VASP was used to calculate the maximum atomic spin moment, product of resistivity and mean free path and Drude plasma energy of 8 crystals of three elements with PBEsol, and the results were entered in the table.

| crystal | structure | max. spin moment of an atom (μB) | resistivity × mean free path (×10⁻¹⁶ Ω m²) | Drude plasma energy (eV) |
|---|---|---|---|---|
| TiSiN | Pmn2_1 | 0.40 | 16.042 | 2.670 |
| CoCu2Ag | R-3m | 1.60 | 8.313 | 6.498 |
| FeCo2Si | Heusler | 2.67 | 7.626 | 6.216 |
| CoCuAg | P3m1 | 1.64 | 7.216 | 6.630 |
| FeNiPt2 | P-6m2 | 2.83 | 7.181 | 5.760 |
| FeNi2Cu | R3m | 2.31 | 7.029 | 5.462 |
| Co2NiCu | I4/mmm | 1.63 | 6.423 | 6.149 |
| CoRhRu | I4mm | 0.68 | 4.830 | 6.979 |

No clear relation between the maximum atomic spin moment and the product of resistivity and mean free path appeared in this table.